### Calculated Poisson's ratio, bulk modulus and shear modulus for crystals of space group R3 that contain selenium

For 8 crystals of space group R3 that contain selenium, the Poisson's ratio, bulk modulus and shear modulus were calculated with PBEsol in the unnamed plane-wave code and collected in the table below.

| crystal | Poisson's ratio | bulk modulus (GPa) | shear modulus (GPa) |
|---|---|---|---|
| Ni3SeO6 | 0.32 | 194.33 | 82 |
| Li2TaNbSe6 | 0.38 | 49.33 | 13 |
| Hg6Se5S | 0.38 | 51.73 | 14 |
| Ru4Te5Se3 | 0.24 | 138.29 | 87 |
| AlGaIn2Se6 | 0.36 | 70.25 | 22 |
| Mg2TiGeSe6 | 0.36 | 62.69 | 19 |
| Cd6Se5S | 0.37 | 53.15 | 15 |
| LiTa2AgSe6 | 0.36 | 61.10 | 18 |

A higher shear modulus mostly went together with a lower Poisson's ratio.